For this table we took 9 crystals that contain nitrogen and ran PBE+U calculations in VASP 6.6.1 to get their formation energy, maximum atomic spin moment and volume per atom. The mean atomic mass column came from the formulas, not from the calculations.

```
crystal      structure  formation energy (eV/atom)  mean atomic mass (u)  max. spin moment of an atom (μB)  volume per atom (Å³)
LiFeNO4     P2_12_12_1                      -1.223                    20                               3.7                  9.66
VNO5              P4/n                      -1.127                    21                               0.0                 13.24
Mg2CrNO6          Cmcm                      -1.716                    21                               2.9                 11.55
V2CuN2O10       P2_1/c                      -1.344                    24                               1.0                 14.27
Fe3NO4F3            R3                      -1.512                    28                               3.8                 16.46
BaVN2O8           C2/m                      -1.404                    29                               1.1                 12.19
NaEu4B3N6        Im-3m                      -1.204                    53                               6.7                 15.38
Ca2EuInN3         Cmcm                      -0.711                    56                               6.6                 17.99
Ba4EuTi2N6         P-1                      -1.227                    68                               6.7                 19.72
```

The 6 crystals that contain oxygen had a mean maximum atomic spin moment of 2.1 μB, compared with 6.7 μB for the others. On the whole, maximum atomic spin moment and mean atomic mass moved together here. Where the maximum atomic spin moment was larger, the mean atomic mass was mostly higher. Take LiFeNO4 and V2CuN2O10. LiFeNO4 had a larger maximum atomic spin moment (3.7 μB vs. 1.0 μB) but a lower mean atomic mass (20 u vs. 24 u), which went against the trend.